### Calculated maximum atomic spin moment, band gap and energy above the bulk of single layers

For 9 single layers, the maximum atomic spin moment, band gap and energy above the bulk were computed with r2SCAN+rVV10 using VASP, and the results are collected in the following table.

| crystal | max. spin moment of an atom (μB) | band gap (eV) | energy above the bulk (J/m²) |
|---|---|---|---|
| CrClO | 2.908 | 1.5 | 0.25 |
| CoCl2 | 2.626 | 1.5 | 0.23 |
| MnPS3 | 4.425 | 0.9 | 0.26 |
| NiIClO8 | 1.687 | 2.1 | 0.24 |
| CrPS4 | 2.994 | 1.4 | 0.28 |
| NiBr2 | 1.508 | 1.8 | 0.23 |
| CoH2O2 | 2.708 | 0.0 | 0.69 |
| CrBr3 | 3.043 | 2.2 | 0.21 |
| CoMoTeO6 | 2.707 | 1.7 | 0.55 |

The band gaps roughly run against the energies above the bulk, with the smaller band gaps found mostly among the crystals of higher energy above the bulk. Compare CoMoTeO6 and MnPS3: the energy above the bulk is higher for CoMoTeO6 (0.55 J/m² against 0.26 J/m²), whereas the band gap of CoMoTeO6 is larger (1.7 eV against 0.9 eV). This does not follow the tendency. Of the crystals listed, CoH2O2 has the highest energy above the bulk, 0.69 J/m², and CrBr3 has the lowest energy above the bulk, 0.21 J/m². The mean energy above the bulk is 0.49 J/m² among the 3 crystals that contain cobalt and 0.24 J/m² among those that do not.